For 10 crystals that contain indium we calculated the volume per atom and elastic constant C44 with WC, using SIESTA, and the results are collected in the following table.

```
crystal    structure  volume per atom (Å³)  C44 (GPa)
In2BrCl         R-3m                 32.59         14
In2S3           R-3c                 22.42         19
In2HgTe4       I-42m                 34.41         20
BaIn3     Cu3Au type                 30.15         24
InAgSe2         R-3m                 22.16         26
InBi          P4/nmm                 30.02         28
InAlSb2        I-42d                 32.04         32
TiIn          P4/mmm                 18.71         87
InPt3     Cu3Au type                 16.11         90
YIn3N4         Pm-3m                 13.37        113
```

- As a rule of thumb for this table, the elastic constant C44 is lower in crystals whose volume per atom is larger.
- Not every pair fits. InAlSb2 has a volume per atom of 32.04 Å³ and In2S3 one of 22.42 Å³, so the volume per atom of InAlSb2 is larger, but the elastic constant C44 of InAlSb2 is higher: 32 GPa, compared with 19 GPa for In2S3.
- Of the crystals in the table, In2HgTe4 has the largest volume per atom, at 34.41 Å³, and YIn3N4 has the smallest volume per atom, at 13.37 Å³.